## Computed density of states near the Fermi level, maximum zone-centre phonon frequency without LO shift, Debye temperature and formation energy, crystals that contain oxygen

This data set lists the density of states near the Fermi level, maximum zone-centre phonon frequency without LO shift, Debye temperature and formation energy of 10 crystals that contain oxygen. All values were calculated with PBEsol in VASP 6.6.1.

```json
[
  {"crystal": "LiTiO2", "structure": "I4_1/amd", "DOS within 0.2 eV of the Fermi level (states/eV per atom)": 0.30, "max. phonon at Γ, no LO shift (cm⁻¹)": 516.34, "elastic Debye temperature (K)": 913.3, "formation energy (eV/atom)": -2.77},
  {"crystal": "TiO", "structure": "NiAs type", "DOS within 0.2 eV of the Fermi level (states/eV per atom)": 0.40, "max. phonon at Γ, no LO shift (cm⁻¹)": 497.73, "elastic Debye temperature (K)": 873.8, "formation energy (eV/atom)": -2.61},
  {"crystal": "K2TaBiO6", "structure": "Amm2", "DOS within 0.2 eV of the Fermi level (states/eV per atom)": 0.27, "max. phonon at Γ, no LO shift (cm⁻¹)": 699.55, "elastic Debye temperature (K)": 466.6, "formation energy (eV/atom)": -1.95},
  {"crystal": "Ti2CO", "structure": "R-3m", "DOS within 0.2 eV of the Fermi level (states/eV per atom)": 0.41, "max. phonon at Γ, no LO shift (cm⁻¹)": 694.43, "elastic Debye temperature (K)": 814.4, "formation energy (eV/atom)": -1.90},
  {"crystal": "ReMoO6", "structure": "P4mm", "DOS within 0.2 eV of the Fermi level (states/eV per atom)": 0.17, "max. phonon at Γ, no LO shift (cm⁻¹)": 946.90, "elastic Debye temperature (K)": 590.4, "formation energy (eV/atom)": -1.83},
  {"crystal": "Sc3InO", "structure": "Pm-3m", "DOS within 0.2 eV of the Fermi level (states/eV per atom)": 0.64, "max. phonon at Γ, no LO shift (cm⁻¹)": 470.97, "elastic Debye temperature (K)": 471.5, "formation energy (eV/atom)": -1.59},
  {"crystal": "SrAgO2", "structure": "P4/mmm", "DOS within 0.2 eV of the Fermi level (states/eV per atom)": 0.16, "max. phonon at Γ, no LO shift (cm⁻¹)": 564.77, "elastic Debye temperature (K)": 389.4, "formation energy (eV/atom)": -1.58},
  {"crystal": "Sc3AlO", "structure": "Pm-3m", "DOS within 0.2 eV of the Fermi level (states/eV per atom)": 0.64, "max. phonon at Γ, no LO shift (cm⁻¹)": 508.37, "elastic Debye temperature (K)": 576.8, "formation energy (eV/atom)": -1.55},
  {"crystal": "SrPt2O6", "structure": "P-31m", "DOS within 0.2 eV of the Fermi level (states/eV per atom)": 1.10, "max. phonon at Γ, no LO shift (cm⁻¹)": 640.73, "elastic Debye temperature (K)": 301.7, "formation energy (eV/atom)": -1.12},
  {"crystal": "CdBi2O6", "structure": "P-31m", "DOS within 0.2 eV of the Fermi level (states/eV per atom)": 0.33, "max. phonon at Γ, no LO shift (cm⁻¹)": 548.81, "elastic Debye temperature (K)": 290.9, "formation energy (eV/atom)": -0.92}
]
```

LiTiO2 has the highest Debye temperature of all entries, at 913.3 K. At the other end is CdBi2O6, with 290.9 K. Crystals with a higher Debye temperature generally have a lower formation energy, although the pattern is not without exceptions. The trend does not hold for ReMoO6 and K2TaBiO6. Although ReMoO6 has the higher Debye temperature of the two (590.4 K versus 466.6 K), its formation energy of -1.83 eV/atom is higher than that of K2TaBiO6 (-1.95 eV/atom). The 3 crystals that contain titanium have a mean Debye temperature of 867.2 K. For the remaining entries the mean is 441.0 K.